For each of 11 point defects in crystals that contain magnesium, the gap between filled and empty levels and maximum atomic spin moment were calculated with PBE0, using VASP, and are entered in the table. These calculations use geometries relaxed earlier with r2SCAN.

```
crystal   crystal structure                                      defect  gap between filled and empty levels (eV)  max. spin moment of an atom (μB)
MgNiO2                 R-3m            H interstitial, cell of 29 atoms                                      3.82                              1.70
Mg2Zn3O5               Imm2                  Mn-doped, cell of 30 atoms                                      3.17                              4.48
MgZrTiO5               Amm2                                       10% N                                      2.78                              0.56
MgScGaO4                R3m                  Ag-doped, cell of 28 atoms                                      2.43                              0.48
MgGeAs2               I-42d                  Ta-doped, cell of 32 atoms                                      1.42                              0.59
MgHgSe2                P3m1                                    5.56% Sb                                      1.24                              0.28
MgSiO3                  R3c                Mg vacancy, cell of 39 atoms                                      0.99                              0.31
Mg4CdSe5                R3m  Mg vacancy (site 3 of 4), cell of 29 atoms                                      0.63                              0.30
Y4MgZnS8              F-43m                                     12.5% P                                      0.00                              0.34
MgZn2O3                P3m1                  Ag-doped, cell of 48 atoms                                      0.00                              0.28
Mg5ZnO6                C2/m                   N-doped, cell of 24 atoms                                      0.00                              0.49
```

On the whole, crystals with a larger gap between filled and empty levels also have a larger maximum atomic spin moment, though not without exception. Against the trend, MgHgSe2 with 5.56% Sb has a maximum atomic spin moment of 0.28 μB, smaller than the 0.49 μB of N-doped Mg5ZnO6, even though its gap between filled and empty levels of 1.24 eV is larger than the 0.00 eV of N-doped Mg5ZnO6. A further case: gap between filled and empty levels is 0.63 eV for the Mg vacancy in Mg4CdSe5 and 0.00 eV for Y4MgZnS8 with 12.5% P, so the Mg vacancy in Mg4CdSe5 has the larger gap between filled and empty levels. Even so, the maximum atomic spin moment of the Mg vacancy in Mg4CdSe5 (0.30 μB) is smaller than that of Y4MgZnS8 with 12.5% P (0.34 μB).